For 17 films with (11-20) faces, the band gap, mean nearest-neighbour distance, ionisation energy and electron affinity were calculated with PBE using the unnamed code, and the results are collected in the following table.

```
crystal            crystal structure                    film  band gap (eV)  mean nearest-neighbour distance (Å)  ionisation energy (eV)  electron affinity (eV)
AlBPN(11-20)                    P3m1                  11.1 Å          1.513                                1.730                     5.0                   3.470
Al2O3(11-20)                    R-3c                   4.8 Å          2.938                                1.816                     6.7                   3.736
Al2InN3(11-20)                  P3m1                   4.9 Å          0.760                                1.882                     5.0                   4.216
AlN(11-20)                  P6_3/mmc                   6.6 Å          1.987                                1.884                     4.9                   2.906
MgZn2O3(11-20)                  P3m1                   4.9 Å          1.924                                1.905                     5.7                   3.731
MgZn3O4(11-20)                  P3m1                   6.6 Å          1.776                                1.922                     5.9                   4.097
AlGaAsN(11-20)                  P3m1                   3.6 Å          2.166                                1.973                     5.5                   3.294
MgZn4S5(11-20)                     –   8 Å, S at the surface          2.643                                2.306                     6.2                   3.530
GaAlP2(11-20)                    R3m                   9.7 Å          1.058                                2.360                     5.5                   4.481
Cd3TeS2(11-20)                 P-3m1                   4.0 Å          2.007                                2.515                     5.7                   3.728
Al2BiAs(11-20)                  P3m1                   6.4 Å          0.295                                2.540                     4.7                   4.381
NaSnP(11-20)                  P6_3mc                   3.9 Å          0.815                                2.606                     3.9                   3.092
GaAlSb2(11-20)                   R3m                  11.0 Å          0.599                                2.677                     4.7                   4.065
GaInSb2(11-20)                  P3m1                   4.5 Å          1.339                                2.688                     5.0                   3.703
CdHg2Te2Se(11-20)               P3m1                   9.2 Å          0.822                                2.734                     5.2                   4.363
SnPbTeS(11-20)                   R3m                   4.4 Å          1.269                                2.747                     4.7                   3.442
SrPbCl4(11-20)                     –  8 Å, Pb at the surface          3.489                                2.961                     6.3                   2.780
```

The values of ionisation energy span the interval between NaSnP(11-20), at 3.9 eV, and Al2O3(11-20), at 6.7 eV. The band gap and the ionisation energy tend to rise together: most crystals with a larger band gap also have a higher ionisation energy. A case that does not fit is that of AlN(11-20) and GaAlP2(11-20). The band gap is 1.987 eV for AlN(11-20) and 1.058 eV for GaAlP2(11-20), and the ionisation energy is 4.9 eV and 5.5 eV, so the crystal with the larger band gap here has the lower ionisation energy.